For 7 films with (010) faces, the ionisation energy, minimum direct gap and electron affinity were calculated with HSE06@PBE, using GPAW 26.7.0, and are collected in the table below. All crystal structures had first been relaxed with PBE, and the calculations start from these.

```
crystal           crystal structure    film  ionisation energy (eV)  minimum direct gap (eV)  electron affinity (eV)
Mg2ZnSi3N6(010)                  Cm   9.2 Å                   5.734                    2.688                     3.0
ZnBe3TeSe2S(010)                 Cm   7.6 Å                   6.562                    2.746                     3.8
AlGa2As3(010)                  Imm2  12.2 Å                   5.450                    1.869                     3.9
Ge2TeS(010)                      Cm   6.0 Å                   5.290                    1.492                     4.0
MgZnO2(010)                  Pmc2_1  17.0 Å                   7.765                    3.731                     4.1
Al3Ga2Sb5(010)                   Cm   6.6 Å                   5.093                    1.020                     4.5
Al2GaAsP2(010)                 Imm2   5.9 Å                   5.685                    1.483                     4.7
```

There is a general trend in the table. When the minimum direct gap is larger, the ionisation energy is in most cases higher as well. Compare AlGa2As3(010) with Al2GaAsP2(010): the minimum direct gap is larger for AlGa2As3(010) (1.869 eV) than for Al2GaAsP2(010) (1.483 eV), while the ionisation energy of AlGa2As3(010) (5.450 eV) is lower than that of Al2GaAsP2(010) (5.685 eV). This is an exception to the tendency. Of the crystals in the table, MgZnO2(010) has the largest minimum direct gap (3.731 eV) and Al3Ga2Sb5(010) has the smallest minimum direct gap (1.020 eV). If we take only the 3 crystals that contain zinc, the mean minimum direct gap is 3.055 eV. The crystals outside this group give a mean of 1.466 eV.